The values in this table come from PBEsol calculations in GPAW 26.7.0 and cover the band gaps of 11 crystals of space group Cm that contain selenium. Before these calculations, we relax all crystal structures with PBE. The mean atomic mass column derives from the formula of each crystal, not from the calculations. These results do not establish that every crystal listed can be synthesised. Some are known only as calculated structures.

```
crystal	mean atomic mass (u)	band gap (eV)
Zr2FeSe2S2	66	0.000
Hg2SeS	128	0.000
Ge2BiSbTe2Se3	108	0.000
MgSn4Te2Se3	99	0.150
Tl3AsSeS2	119	1.048
Zn3Hg2Te3Se2	114	0.000
Bi4Sb4Te3Se3	139	0.000
MgPb4Te2Se3	135	0.710
Bi2Sb2Te3Se3	128	0.182
Cd4SeS3	78	0.732
ZnCd2Se2S	80	0.653
```

Across these crystals, knowing the mean atomic mass tells little about the band gap. The 3 crystals that contain antimony have a mean band gap of 0.061 eV, the others a mean of 0.412 eV.